Below are 9 crystals that contain silicon. We calculated their mean nearest-neighbour distance and formation energy with MACE-MPA-0, using MACE.

| crystal | mean nearest-neighbour distance (Å) | formation energy (eV/atom) |
|---|---|---|
| Al2Si (CdI2 type) | 2.73 | 0.16 |
| HfWSi4 (F222) | 2.59 | −0.33 |
| SiGe2Sn (P3m1) | 2.48 | 0.08 |
| Ni3MoSi2Ge2 (Pm) | 2.37 | −0.31 |
| Si3GeO8 (P4/mmm) | 1.99 | −1.66 |
| Na2CdSiO4 (C222_1) | 1.89 | −2.16 |
| Si5GeN8 (R-3m) | 1.83 | −0.82 |
| SiPbO4 (I4_1md) | 1.83 | −1.70 |
| SiPbO4 (I-4) | 1.72 | −1.81 |

Na2CdSiO4 has the lowest formation energy of all entries. Al2Si has the highest formation energy. Crystals with a higher formation energy tend to have a larger mean nearest-neighbour distance as well. Not all crystals follow it. Si5GeN8 has a higher formation energy than Na2CdSiO4, −0.82 eV/atom versus −2.16 eV/atom. Its mean nearest-neighbour distance, however, is smaller: 1.83 Å versus 1.89 Å. Of the crystals listed, 4 contain oxygen. Their formation energy averages −1.83 eV/atom, against −0.24 eV/atom for the others.